Calculations with SevenNet-0+D3(BJ) in SevenNet gave the formation energy, lattice parameter a and density shown below for 11 crystals with the zinc-blende structure. The mean atomic mass is given for reference. It comes from the formula, not from the calculations.

```
crystal  formation energy (eV/atom)   a (Å)  density (g/cm³)  mean atomic mass (u)
CdO                           -1.04  5.1072             6.40                    64
ZnO                           -1.47  4.5974             5.56                    41
CdS                           -0.68  5.8689             4.75                    72
MgO                           -2.71  4.5786             2.79                    20
GaSb                          -0.08  6.1282             5.53                    96
InP                           -0.17  5.8891             4.74                    73
BeO                           -2.80  3.7952             3.04                    13
SiC                           -0.33  4.3466             3.24                    20
AlAs                          -0.43  5.6668             3.72                    51
LiBr                          -1.74  5.7946             2.96                    43
HgO                           -0.27  5.2433             9.98                   108
```

- The formation energy ranges from -2.80 eV/atom for BeO to -0.08 eV/atom for GaSb.
- Sorting by formation energy shows a tendency: a higher formation energy is usually paired with a higher mean atomic mass.
- Compare SiC and CdO. The formation energy is -0.33 eV/atom for SiC and -1.04 eV/atom for CdO, and the mean atomic mass is 20 u for SiC and 64 u for CdO. The crystal with the higher formation energy thus has the lower mean atomic mass, against the tendency.
- For the 5 crystals that contain oxygen, the mean formation energy is -1.66 eV/atom, compared with -0.57 eV/atom for the others.
- The formation energy increases steadily down the group in the series ZnO -1.47 eV/atom, CdO -1.04 eV/atom, HgO -0.27 eV/atom.